# A table of density, formation energy and volume per atom for crystals of three elements

Here we have 6 crystals of three elements, and for each one the density, formation energy and volume per atom were calculated with LDA, using VASP 6.6.1.

```
crystal,structure,density (g/cm³),formation energy (eV/atom),volume per atom (Å³)
Ca2FeI6,Fm-3m,5.402,-1.11,30.6
Cd3HgTe4,Pm-3m,8.264,-0.21,26.3
WPI,P-6m2,9.803,0.12,19.3
SrAu4P2,R-3m,11.828,-0.31,18.8
ThOs2Ge2,I4/mmm,14.112,-0.47,17.8
TaMo3C4,Pm-3m,10.466,-0.10,10.3
```

Of all the crystals here, the volume per atom is largest for Ca2FeI6 (30.6 Å³) and smallest for TaMo3C4 (10.3 Å³). On the whole, the higher the density, the smaller the volume per atom, as a rule rather than without fail. Compare SrAu4P2 with TaMo3C4. The density is higher for SrAu4P2 (11.828 g/cm³ against 10.466 g/cm³), but the volume per atom of SrAu4P2 is larger (18.8 Å³ against 10.3 Å³). You might expect the larger volume per atom to make SrAu4P2 the less dense of the two, but its atoms weigh more on average, 133.92 u compared with 64.61 u for TaMo3C4, and that is why it comes out denser.